## Computed defect formation energy, maximum atomic spin moment and gap between filled and empty levels of some point defects in crystals that contain sodium

Calculations with PBEsol in VASP 6.6.1 give the defect formation energy, maximum atomic spin moment and gap between filled and empty levels of the 8 point defects in crystals that contain sodium collected in the table.

```
crystal,crystal structure,defect,defect formation energy (eV),max. spin moment of an atom (μB),gap between filled and empty levels (eV)
Na4SnO4,P-1,"Sn vacancy, cell of 35 atoms",10.52,0.8,0.07
Na3CuO2,Ibam,"Na vacancy (11-fold site), cell of 23 atoms",1.43,0.3,0.05
Na2Zn2O3,P2_1/c,"Zn vacancy, cell of 27 atoms",4.77,0.2,0.00
Na3AlGeSe,Ima2,"Na vacancy (6-fold site), cell of 23 atoms",1.11,0.2,0.00
K4NaCl5,C2/m,"K vacancy (site 2 of 2), cell of 29 atoms",5.23,0.1,0.00
Na3SbO3,I-43m,"Na vacancy, cell of 27 atoms",3.23,0.1,0.04
Na2S,antifluorite,"Na vacancy, cell of 47 atoms",1.39,0.1,0.00
NaCl,rock salt,"Cl vacancy, cell of 31 atoms",0.76,0.0,0.32
```

Knowing the defect formation energy of a crystal in this table tells us little about its gap between filled and empty levels. The defects are neutral, and their energies refer to atoms exchanged with the pure elements.